Below are 7 point defects in crystals that contain tantalum with their defect formation energy and maximum shift of a host atom, all computed with PET-OMAD-S using UPET.

```
crystal      crystal structure                                      defect  defect formation energy (eV)  max. shift of a host atom (Å)
TaSnS2                P6_3/mmc           Ta interstitial, cell of 33 atoms                          0.89                           1.82
TiTa2Si4Ge2                 C2                Ta vacancy, cell of 26 atoms                          3.40                           0.18
Ta2O5                     Cmmm            K interstitial, cell of 29 atoms                         −1.84                           0.05
HfTaC2                  P4/mmm                Hf vacancy, cell of 31 atoms                          6.84                           0.06
TaNbMo2C2                 P3m1            B interstitial, cell of 25 atoms                         −0.07                           0.08
TaNbN2                   P-6m2  N vacancy (next to 6 Ta), cell of 31 atoms                          4.28                           0.03
TaMoC2                   P-6m2         Ta-on-Mo antisite, cell of 36 atoms                          0.01                           0.03
```

The table shows no clear relation between maximum shift of a host atom and defect formation energy.

Only neutral defects are considered, and the atoms removed or added are exchanged with the pure elements.